**Table of density and volume per atom for crystals of space group I4/m that contain oxygen**

This entry covers 9 crystals of space group I4/m that contain oxygen. Their density and volume per atom were calculated with MACE-MPA-0, using MACE. The mean atomic mass needs no calculation. The formula fixes it.

| crystal | density (g/cm³) | mean atomic mass (u) | volume per atom (Å³) |
|---|---|---|---|
| Li4SnO4 | 3.371 | 23.39 | 11.52 |
| Sc2ZnGeO6 | 5.010 | 32.39 | 10.74 |
| Ca2NbSnO6 | 4.941 | 38.78 | 13.03 |
| Sr2ZnMoO6 | 5.548 | 43.26 | 12.95 |
| La2ScAlO6 | 6.059 | 44.58 | 12.22 |
| Sr2NbRuO6 | 5.910 | 46.52 | 13.07 |
| Sr2NbSnO6 | 5.830 | 48.29 | 13.75 |
| Ba2NbSnO6 | 6.508 | 58.23 | 14.86 |
| Sr2PtWO6 | 7.620 | 65.02 | 14.17 |

Ba2NbSnO6 has the largest volume per atom in the table, at 14.86 Å³. Sc2ZnGeO6 has the smallest, at 10.74 Å³. Sorting by mean atomic mass roughly sorts by volume per atom in the same direction. The match is not exact. Compare La2ScAlO6 with Ca2NbSnO6. The mean atomic mass of La2ScAlO6 is higher, at 44.58 u versus 38.78 u. Its volume per atom, at 12.22 Å³ versus 13.03 Å³, is smaller all the same. In the series Ca2NbSnO6 13.03 Å³, Sr2NbSnO6 13.75 Å³, Ba2NbSnO6 14.86 Å³, one element moves down its group of the periodic table. The volume per atom rises at each step.

Whether each of these crystals can be made is not shown by the calculations. Some are known only in theory.